Crystals of three elements compared by Debye temperature and elastic constant C33

Each row is one of 7 crystals of three elements, with its calculated Debye temperature and elastic constant C33. The method was SevenNet-0, and the program was SevenNet 0.13.0.

```
crystal    structure  elastic Debye temperature (K)  C33 (GPa)
AlGa2P3        I-4m2                            349     102.31
Co3Ni5Ru2      P-6m2                            350     337.51
K2TiF6         P-3m1                            237      38.60
In2CS            R3m                            276     103.83
Ta3Al3C5    P6_3/mmc                            487     289.24
TiWC2         P4/mmm                            463     783.96
AlCuO2          R-3m                            577     556.09
```

No crystal in the table exceeds AlCuO2 in Debye temperature, at 577 K. None falls below K2TiF6, at 237 K. Where the elastic constant C33 is higher, the Debye temperature is mostly higher too. Co3Ni5Ru2 breaks the tendency. With 337.51 GPa, its elastic constant C33 is higher than the 289.24 GPa of Ta3Al3C5. Its Debye temperature of 350 K is lower than the 487 K of Ta3Al3C5. Of the crystals, 3 contain aluminium. Their mean Debye temperature is 471 K, against 332 K for the others.